For 12 crystals of space group P3m1, we calculated the densities of states near the Fermi level with LDA, running Quantum ESPRESSO 7.5. Here is what came out. The crystal structures were relaxed beforehand with rev-vdW-DF2. The mean atomic mass in the table follows from the formula alone, so no calculation was needed for it.

```
crystal     mean atomic mass (u)  DOS within 0.2 eV of the Fermi level (states/eV per atom)
Ti2NbSe4S2                 63.18                                                       0.43
HfNbMoSe6                  93.46                                                       0.46
ZrGe2PbTe5                120.19                                                       0.24
VCrSe2S2                   54.17                                                       0.49
NbSnSe2S2                  72.28                                                       0.42
TaWSeS3                    89.99                                                       0.41
TaWTeS3                    98.09                                                       0.43
TiWTeS3                    75.91                                                       0.61
NbCrSe2S2                  61.16                                                       0.53
TaCrSe2S2                  75.83                                                       0.52
MoSnS4                     57.15                                                       0.22
HgGe2SnTe5                122.51                                                       0.58
```

The density of states near the Fermi level ranges from 0.22 states/eV per atom for MoSnS4 up to 0.61 states/eV per atom for TiWTeS3. Put side by side, the density of states near the Fermi level and mean atomic mass values show no clear pattern. For VCrSe2S2 0.49 states/eV per atom, NbCrSe2S2 0.53 states/eV per atom, TaCrSe2S2 0.52 states/eV per atom, with one element swapped for the next one down the group, the density of states near the Fermi level changes direction along the way.